## Results for the band gap and effective hole mass of sheets that contain sulfur

For 9 sheets that contain sulfur, the band gap and effective hole mass were computed at the PBEsol level with SIESTA 5.4.2. The values are given in the table.

```
crystal      band gap (eV)  hole mass (mₑ)
Hf2TiS6              0.485             0.2
Sn3Se5S              0.858             0.4
ZrHf2S6              1.020             0.2
ZrPtS4               1.112             1.2
B2CS                 1.319             0.4
YTa2BiS4O4           1.703             0.4
ScTa2BiS4O4          1.811             0.5
W2SeS3               1.851             0.4
Ta2BiPS4O4           2.294             2.6
```

The largest band gap in the table was found for Ta2BiPS4O4, at 2.294 eV, and the smallest for Hf2TiS6, at 0.485 eV. In general, a larger effective hole mass went together with a larger band gap, although not in every case. Against this tendency, the effective hole mass of ZrPtS4 (1.2 mₑ) exceeded that of W2SeS3 (0.4 mₑ), while the band gap of ZrPtS4, at 1.112 eV, was smaller than that of W2SeS3, at 1.851 eV.